Listed below are 7 crystals of space group P4/nmm with their lattice parameter a and band gap, as obtained from LDA calculations in ABINIT. Band gaps calculated with LDA are usually smaller than measured ones.

| crystal | a (Å) | band gap (eV) |
|---|---|---|
| HfAg | 3.3605 | 0.000 |
| KCdBi | 4.7965 | 0.000 |
| HfCd | 3.0130 | 0.000 |
| HfAu | 3.4260 | 0.000 |
| KCdSb | 4.7004 | 0.000 |
| LiBeP | 3.5454 | 1.035 |
| PbIF | 4.1300 | 1.523 |

The data give no consistent trend of lattice parameter a with band gap. For the 3 entries that contain hafnium, the mean lattice parameter a is 3.2665 Å, compared with 4.2931 Å for all other entries.